The table collects PET-OMat-S results from UPET for the longitudinal speed of sound, elastic constant C13 and bulk modulus of 12 crystals of three elements.

| crystal | structure | longitudinal speed of sound (km/s) | C13 (GPa) | bulk modulus (GPa) |
|---|---|---|---|---|
| Ni2BiBr | P-4m2 | 2.97 | 49.7 | 53.33 |
| ZnGeAs2 | I-42d | 4.61 | 40.0 | 57.28 |
| ThBiTe | P4/nmm | 3.20 | 36.7 | 65.37 |
| Ti4CS | I-4m2 | 6.59 | 67.8 | 122.90 |
| Fe6CoGe | P4/mmm | 5.29 | 122.5 | 143.09 |
| AlCo2Cu | P3m1 | 5.66 | 78.1 | 146.18 |
| Si5PbC6 | P3m1 | 8.41 | 57.8 | 172.70 |
| Ni6SiGe2 | P-6 | 5.60 | 152.0 | 174.81 |
| GaFeMo | I4mm | 5.76 | 146.9 | 182.24 |
| CrCoO3 | R3c | 7.90 | 130.0 | 194.32 |
| CoCuRu2 | P-6m2 | 5.82 | 115.7 | 211.52 |
| HfNbC2 | P4/mmm | 6.94 | 112.0 | 257.75 |

Crystals with a higher elastic constant C13 tend to have a higher bulk modulus as well, although the trend is not strict. The tendency does not hold for Ni6SiGe2 and HfNbC2. With an elastic constant C13 of 152.0 GPa, Ni6SiGe2 exceeds HfNbC2 (112.0 GPa) in this respect, but its bulk modulus of 174.81 GPa is lower than that of HfNbC2, which is 257.75 GPa. Ni6SiGe2 has the highest elastic constant C13 in the table (152.0 GPa), and ThBiTe has the lowest elastic constant C13 (36.7 GPa).